Crystals of space group Pmmn: formation energy, volume per atom and maximum atomic spin moment

For 9 crystals of space group Pmmn, the formation energy, volume per atom and maximum atomic spin moment were calculated with PBE+U using VASP 6.6.1. The results are collected in the following table. The column for mean atomic mass requires no calculation of the kind described above. It is determined by the formula.

```
crystal   formation energy (eV/atom)  volume per atom (Å³)  mean atomic mass (u)  max. spin moment of an atom (μB)
Na5VO4                         -1.81                 15.04                 22.99                               1.9
NaMnCoO4                       -1.77                 11.54                 28.69                               3.1
K4NaCrO4                       -1.57                 19.81                 29.54                               2.9
SrMn3O7                        -1.86                 13.80                 33.13                               3.0
EuTi4O9                        -3.50                 13.36                 34.82                               6.7
BaVCr2O7                       -2.34                 15.50                 36.75                               2.1
BaV2NiO7                       -2.25                 15.18                 37.26                               1.8
SrCrNiO4                       -2.17                 12.82                 37.47                               2.3
CsVF4                          -3.23                 17.66                 43.31                               1.9
```

K4NaCrO4 shows the highest formation energy, -1.57 eV/atom, whereas EuTi4O9 shows the lowest, -3.50 eV/atom. The mean atomic mass and the formation energy tend to move in opposite directions: where the mean atomic mass is higher, the formation energy is mostly lower. SrCrNiO4 and EuTi4O9 run against this tendency. SrCrNiO4 has the higher mean atomic mass of the two (37.47 u against 34.82 u), yet its formation energy is higher (-2.17 eV/atom against -3.50 eV/atom).